This table collects PBEsol results for the density and effective hole mass of 8 crystals of space group Imm2 that contain selenium. I performed the calculations with VASP.

| crystal | density (g/cm³) | hole mass (mₑ) |
|---|---|---|
| ZnCd4Te3Se2 | 5.75 | 0.135 |
| Cd3Se2S | 5.40 | 0.169 |
| Zn3Se2S | 5.02 | 0.259 |
| Zn2BeSeS2 | 4.26 | 0.388 |
| LaSc3Se6 | 4.98 | 0.434 |
| Mg5TeSe4 | 3.42 | 0.560 |
| Mg5SeS4 | 2.35 | 0.772 |
| Mg4ZnSe2S3 | 2.99 | 0.840 |

ZnCd4Te3Se2 shows the highest density in the table, 5.75 g/cm³, while Mg5SeS4 shows the lowest, 2.35 g/cm³. In general, the effective hole mass is smaller where the density is higher, although the trend is not strict. An exception is found for LaSc3Se6 and Zn2BeSeS2: the density of LaSc3Se6 is higher (4.98 g/cm³ against 4.26 g/cm³), yet its effective hole mass is larger (0.434 mₑ against 0.388 mₑ). The mean density is 2.92 g/cm³ for the 3 crystals that contain magnesium and 5.08 g/cm³ for those that do not.